This table collects calculated values of electron affinity and band gap for 8 films that contain titanium. The calculations used HSE06 as implemented in VASP. A separate relaxation with r2SCAN supplied the crystal structures.

```
crystal	crystal structure	film	electron affinity (eV)	band gap (eV)
HfTiS4(010)	Cmmm	8.4 Å	5.48	1.327
TiSnS4(110)	Imma	7.5 Å	5.25	1.440
TiGeO4(001)	P2_1/c	9.8 Å	4.28	3.636
TiRhAs(110)	half-Heusler	6.2 Å	3.85	0.293
TiO2(110)	I4_1/amd	4.0 Å	3.58	3.443
HfTiO4(010)	P2_12_12	7.6 Å	3.35	4.160
SrCaTi2O6(100)	I-42m	8.1 Å	3.21	3.913
Sr2ZrTiO6(100)	I4/m	11.2 Å	2.59	4.514
```

- Among these crystals, Sr2ZrTiO6(100) reaches the largest band gap. The crystal with the smallest band gap is TiRhAs(110).
- The band gap and the electron affinity broadly run in opposite directions.
- The tendency does not hold for TiSnS4(110) and TiRhAs(110). Although the band gap is larger for TiSnS4(110), at 1.440 eV compared with 0.293 eV, its electron affinity of 5.25 eV is larger than the 3.85 eV of TiRhAs(110).
- Of the crystals in the table, 5 contain oxygen. Their band gap averages 3.933 eV, against 1.020 eV for the others.